Table of calculated ionisation energy, electron affinity and minimum direct gap for films that contain magnesium

The table below lists the ionisation energy, electron affinity and minimum direct gap of 14 films that contain magnesium, calculated with HSE06 in VASP 6.6.1.

```
crystal,crystal structure,film,ionisation energy (eV),electron affinity (eV),minimum direct gap (eV)
MgZn2P2(11-20),P-3m1,7.8 Å,5.003,3.384,1.62
MgS(11-20),wurtzite,14.1 Å,7.182,2.655,4.53
MgHgS2(010),Cm,10.3 Å,6.618,3.955,2.67
MgZn3Cd2S6(10-10),P31m,11.7 Å,6.851,3.487,3.36
Mg2C(111),antifluorite,9.4 Å,3.226,1.980,1.25
MgTiO3(11-20),R3c,10.1 Å,8.052,3.505,4.57
MgNiO3(0001),R-3,9.0 Å,9.064,5.843,3.23
Mg3N2(11-20),R-3c,8.1 Å,3.278,2.020,1.26
BaMg2As2(11-20),P-3m1,8.9 Å,4.414,2.505,1.91
Ba2MgAs2(100),Cmc2_1,9.1 Å,3.518,2.475,1.04
MgSn2Pb2Se5(100),Imm2,8.3 Å,4.745,3.233,1.57
Sr2MgSb2(010),Cmc2_1,8.8 Å,3.368,2.025,1.36
Mg2SbN3(100),Cmc2_1,5.1 Å,5.329,2.905,2.42
Mg3BN3(110),P4/mmm,6.5 Å,4.449,2.809,2.16
```

A larger minimum direct gap mostly goes together with a higher ionisation energy in this table. The tendency does not hold for MgS(11-20) and MgNiO3(0001): with 4.53 eV the minimum direct gap of MgS(11-20) is larger than the 3.23 eV of MgNiO3(0001), while the ionisation energy of MgS(11-20), 7.182 eV, is lower than that of MgNiO3(0001), 9.064 eV. No crystal in the table exceeds the ionisation energy of MgNiO3(0001), which is 9.064 eV, and none falls below that of Mg2C(111), which is 3.226 eV.